### Crystals of space group P-6m2 that contain nitrogen compared by density, mean nearest-neighbour distance and lattice parameter c

The table lists density, mean nearest-neighbour distance and lattice parameter c for 8 crystals of space group P-6m2 that contain nitrogen, calculated with RPBE in VASP. The mean atomic mass needs no calculation, since the formula already fixes it.

```
crystal	mean atomic mass (u)	density (g/cm³)	mean nearest-neighbour distance (Å)	c (Å)
HfNbN2	74.85	10.8	2.2539	5.60
HfMoN2	75.61	11.4	2.2130	5.59
NbMoN2	54.22	8.4	2.1977	5.56
TaMoN2	76.23	11.9	2.2045	5.56
ZrHfN2	74.43	10.2	2.2915	5.50
AlGaAsN	46.41	4.4	2.2388	5.41
VMoN2	43.73	7.6	2.1198	5.34
AlGaPN	35.42	3.7	2.1596	5.31
```

In most pairs, the crystal with the larger lattice parameter c also has the higher mean atomic mass. An exception appears with HfNbN2 (lattice parameter c 5.60 Å, mean atomic mass 74.85 u) and TaMoN2 (lattice parameter c 5.56 Å, mean atomic mass 76.23 u): the crystal with the larger lattice parameter c, HfNbN2, has the lower mean atomic mass. Of all entries, HfNbN2 has the largest lattice parameter c (5.60 Å) and AlGaPN the smallest lattice parameter c (5.31 Å). For the 3 crystals that contain hafnium, the mean lattice parameter c is 5.56 Å. For all other crystals it is 5.44 Å. RPBE typically overestimates volumes slightly, so the densities it gives are slightly too low.